## Substitution energy, distance to the site's neighbours and change in volume per atom of point defects in crystals that contain hafnium

The table lists the substitution energy, distance to the site's neighbours and change in volume per atom of 7 point defects in crystals that contain hafnium. All values were calculated with MACE-MPA-0 in MACE.

```
crystal     crystal structure                      defect  substitution energy (eV)  mean distance to neighbours (Å)  change in volume (%)
ZrHfO4                  I-4m2  Sc-doped, cell of 30 atoms                      1.62                            2.128                   0.0
ZrHf2TiSi8                 Pm  Ga-doped, cell of 24 atoms                      0.28                            2.721                   0.4
Hf5C2N3                  R-3m   S-doped, cell of 30 atoms                      1.51                            2.476                   2.8
SrHfB2C2                P-3m1   N-doped, cell of 24 atoms                      0.65                            1.833                   1.3
ZrHf2TiN4                Pmmm   O-doped, cell of 32 atoms                     −1.42                            2.339                   0.4
HfCo2Si2               I4/mmm  Ru-doped, cell of 25 atoms                      0.25                            2.314                   1.7
Zr2Hf2N3                  R3m   C-doped, cell of 28 atoms                      1.35                            2.272                   0.5
```

The largest change in volume per atom in the table is that of S-doped Hf5C2N3, 2.8 %. The smallest is that of Sc-doped ZrHfO4, 0.0 %. In this set, the distance to the site's neighbours does not follow the change in volume per atom in any clear way. The mean change in volume per atom is 0.3 % over the 4 crystals that contain zirconium and 1.9 % over the remaining ones. Defect energies are given for neutral defects, with atoms exchanged with the pure elements.